### Computed surface energy, band gap and ionisation energy across films with (010) faces that contain oxygen

For 13 films with (010) faces that contain oxygen, the surface energy, band gap and ionisation energy were calculated with PBE using VASP, and the results are collected in the following table.

| crystal | crystal structure | film | surface energy (J/m²) | band gap (eV) | ionisation energy (eV) |
|---|---|---|---|---|---|
| AlIn2Cu3O6(010) | C2/m | 14.4 Å | 0.943 | 0.3 | 4.2 |
| MgHf2O5(010) | Cmcm | 10.3 Å | 1.635 | 3.5 | 7.1 |
| Nb2O5(010) | Pmmn | 13.0 Å | 0.579 | 1.4 | 5.8 |
| NaCuO2(010) | C2/m | 6.9 Å | 1.568 | 0.4 | 4.1 |
| La2LuYO6(010) | Cm | 3.8 Å | 0.846 | 2.8 | 4.5 |
| Zn2SnO4(010) | Pbam | 14.6 Å | 0.417 | 1.2 | 6.2 |
| SiGeN2O(010) | Cm | 4.5 Å | 1.948 | 0.6 | 6.3 |
| NbVO5(010) | Cm | 3.7 Å | 0.433 | 2.2 | 6.9 |
| ZrO2(010) | Pca2_1 | 10.2 Å | 1.571 | 3.2 | 7.0 |
| NbAlO4(010) | Cmmm | 6.6 Å | 0.222 | 2.9 | 7.1 |
| SiO2(010) | Pna2_1 | 17.8 Å | 1.893 | 3.8 | 8.1 |
| Si2N2O(010) | Cmc2_1 | 11.1 Å | 2.017 | 3.1 | 6.6 |
| ScTaO4(010) | C2/c | 10.8 Å | 0.853 | 3.6 | 6.5 |

In most cases, a crystal with a larger band gap also has a higher ionisation energy. ScTaO4(010) and NbAlO4(010) run against this tendency: the band gap of ScTaO4(010) is larger (3.6 eV against 2.9 eV), yet its ionisation energy is lower (6.5 eV against 7.1 eV). Among these crystals, the largest band gap belongs to SiO2(010) (3.8 eV) and the smallest band gap to AlIn2Cu3O6(010) (0.3 eV).